We calculated the distance to the site's neighbours and change in volume per atom for 12 point defects in crystals that contain germanium and collected the results in the table below. The method was PBE, and the program was GPAW 26.7.0.

```
crystal   crystal structure                                            defect  mean distance to neighbours (Å)  change in volume (%)
Ge5C                  P-62m                                            25% As                           2.0215                  6.83
Si5Ge6Sn               P3m1                         B-doped, cell of 36 atoms                           2.1643                 -2.61
Ge4Sn                   R3m                        Sb-doped, cell of 30 atoms                           2.6865                  0.74
Si3Ge5                 P3m1                        Al-doped, cell of 32 atoms                           2.4568                  0.25
Si3Ge                   R3m  25% As, +4.5% biaxial strain in the (0001) plane                           2.5199                 -0.99
Nb3Ge                 Pm-3n                        Bi-doped, cell of 32 atoms                           2.9863                  1.69
Ge2TeS                   Pm                        Ga-doped, cell of 32 atoms                           2.4782                 -1.32
Zr2SiGe              P2_1/m                                          12.5% Nb                           2.7922                 -1.63
Si4Ge3C               P-43m                                            25% Al                           2.0580                  1.48
Si2Ge3Sn               P3m1                        Ga-doped, cell of 24 atoms                           2.4673                 -2.28
GeS                     R3m  6.25% Sb, −3% biaxial strain in the (0001) plane                           2.7313                  7.17
SiGe2Sn                  Pm                        Ga-doped, cell of 24 atoms                           2.4907                  0.47
```

In this set of crystals, the distance to the site's neighbours told us little about the change in volume per atom. We saw no clear pattern between them. The distance to the site's neighbours was largest for Bi-doped Nb3Ge at 2.9863 Å and smallest for Ge5C with 25% As at 2.0215 Å.